The table lists 12 point defects in crystals that contain selenium. For each, the defect formation energy and gap between filled and empty levels come from r2SCAN+D3(BJ) calculations run in VASP.

| crystal | crystal structure | defect | defect formation energy (eV) | gap between filled and empty levels (eV) |
|---|---|---|---|---|
| ZrHf2Se3S3 | P3m1 | Hf vacancy (site 1 of 2), cell of 35 atoms | 7.06 | 0.89 |
| Sb6Te4Se4S | Cm | S interstitial, cell of 31 atoms | 0.98 | 0.36 |
| WMoTeSe3 | P3m1 | Se-on-Te antisite, cell of 24 atoms | -0.84 | 0.93 |
| BiSbTe2Se | P2/m | Sb vacancy, cell of 29 atoms | 2.31 | 0.00 |
| TeSe | P2 | Se-on-Te antisite (next to 1 Se and 1 Te), cell of 24 atoms | -0.02 | 0.30 |
| Sn4SeS7 | Pm | Sn vacancy (site 3 of 4), cell of 23 atoms | 4.62 | 0.64 |
| In2TeSe | R3m | Te vacancy, cell of 27 atoms | 1.82 | 0.74 |
| In4Se3S | P3m1 | Se-on-S antisite, cell of 32 atoms | 0.13 | 0.95 |
| BiSb3Te3Se3 | Cm | Se-on-Sb antisite (next to 3 Se and 3 Te), cell of 30 atoms | 1.38 | 0.00 |
| Hf4TiSe10 | P-3m1 | Ti vacancy, cell of 59 atoms | 5.04 | 0.68 |
| MoSe2 | P6_3/mmc | H interstitial, cell of 25 atoms | 1.22 | 0.00 |
| Bi2Sb2Te5Se | Pm | Bi-on-Sb antisite (next to 1 Se and 5 Te), cell of 30 atoms | -0.32 | 0.57 |

I see no clear link between the defect formation energy and the gap between filled and empty levels here. For the 3 crystals that contain bismuth, the gap between filled and empty levels averages 0.19 eV. The remaining crystals average 0.61 eV.

The defects are neutral, and their energies are for atoms exchanged with the pure elements.